# On the volume per atom and formation energy of crystals of four elements

We calculated the volume per atom and formation energy of 12 crystals of four elements with WC, running GPAW 26.7.0, and the values are set out in the table below.

<table>
<tr><th>crystal</th><th>structure</th><th>volume per atom (Å³)</th><th>formation energy (eV/atom)</th></tr>
<tr><td>AlSiCN</td><td>P3m1</td><td>10.5</td><td>-0.83</td></tr>
<tr><td>BaZrAl2O6</td><td>P4/mmm</td><td>10.5</td><td>-2.95</td></tr>
<tr><td>PtGeTeS</td><td>R3m</td><td>19.7</td><td>-0.12</td></tr>
<tr><td>GaInB2N4</td><td>P-42m</td><td>9.2</td><td>-0.28</td></tr>
<tr><td>Al3GaAs2P2</td><td>P-4m2</td><td>21.7</td><td>-0.47</td></tr>
<tr><td>GaSiCN</td><td>P3m1</td><td>11.0</td><td>-0.42</td></tr>
<tr><td>Mg2HgTe2Se</td><td>I-4m2</td><td>31.2</td><td>-0.71</td></tr>
<tr><td>InSiCN</td><td>P3m1</td><td>12.5</td><td>-0.09</td></tr>
<tr><td>GaBPN</td><td>P3m1</td><td>11.9</td><td>-0.44</td></tr>
<tr><td>BaSrZr2O6</td><td>Fm-3m</td><td>14.3</td><td>-3.37</td></tr>
<tr><td>Be2GeSnAs4</td><td>I-4</td><td>20.9</td><td>-0.16</td></tr>
<tr><td>Al4Sb2AsP</td><td>I-4</td><td>25.1</td><td>-0.31</td></tr>
</table>

The highest formation energy in the table was that of InSiCN, -0.09 eV/atom, and the lowest was that of BaSrZr2O6, -3.37 eV/atom. The values of the volume per atom were scattered without a clear pattern when set against the formation energy. The series AlSiCN -0.83 eV/atom, GaSiCN -0.42 eV/atom, InSiCN -0.09 eV/atom showed a steady rise of the formation energy as one element was replaced by the next one down its group.